### Films with (11-20) faces: minimum direct gap, electron affinity and ionisation energy

Take 8 films with (11-20) faces. Their minimum direct gap, electron affinity and ionisation energy were worked out with r2SCAN+rVV10 in the unnamed code, and that is what the table shows. The geometries used here come from an earlier relaxation with PBEsol.

```
crystal,crystal structure,film,minimum direct gap (eV),electron affinity (eV),ionisation energy (eV)
La3YO6(11-20),P3m1,7.7 Å,3.25,1.04,4.26
GeSnPb3C3(11-20),P3m1,7.9 Å,0.41,4.51,4.91
Al2GaSb3(11-20),P3m1,8.7 Å,1.31,4.13,4.99
CdHg4Te4Se(11-20),R3m,6.8 Å,1.09,4.12,5.21
AlInAsP(11-20),R3m,12.2 Å,1.68,4.10,5.40
AlIn4As2P3(11-20),R3m,6.2 Å,0.92,4.65,5.42
Zn3Hg2TeS4(11-20),–,"8 Å, Te at the surface",1.86,3.90,5.76
Zn3Hg2S5(11-20),–,"8 Å, S at the surface",1.83,4.28,6.11
```

Sorting by ionisation energy leaves the electron affinities scattered, so for this set there is no clear link between them. Of all the crystals here, the ionisation energy is highest for Zn3Hg2S5(11-20) (6.11 eV) and lowest for La3YO6(11-20) (4.26 eV).